**Calculated band gap and volume per atom of crystals that contain oxygen**

Here we collect 14 crystals that contain oxygen and their band gap and volume per atom. Every value was calculated with MS2, using VASP.

| crystal | structure | band gap (eV) | volume per atom (Å³) |
|---|---|---|---|
| Al2O3 | R-3c | 6.75 | 8.48 |
| Mg5CdO6 | C2/m | 3.20 | 9.96 |
| TiWO4 | I-4m2 | 0.00 | 10.92 |
| BaFeO3 | cubic perovskite | 0.00 | 11.97 |
| NbInO4 | P2/c | 3.56 | 12.09 |
| Ta2ZnO6 | C2/m | 4.03 | 12.24 |
| SrRuO3 | cubic perovskite | 0.00 | 12.30 |
| HfO2 | P4_2/mnm | 4.17 | 12.35 |
| TiNbPb2O6 | Pmm2 | 0.00 | 12.93 |
| Ba2TiSnO6 | P4/mmm | 2.19 | 13.40 |
| HfPbO3 | cubic perovskite | 2.48 | 13.79 |
| BaZrO3 | cubic perovskite | 3.48 | 14.81 |
| KO | P4_2/mnm | 2.48 | 20.94 |
| Sr3PbO | Pm-3m | 0.00 | 27.75 |

For these crystals, knowing the volume per atom tells you little about the band gap. The 3 crystals that contain titanium have a mean band gap of 0.73 eV, the others one of 2.74 eV. For Ta2ZnO6 and SrRuO3 the volume per atom is nearly the same (12.24 Å³ vs. 12.30 Å³), but the band gap differs noticeably (4.03 eV vs. 0.00 eV).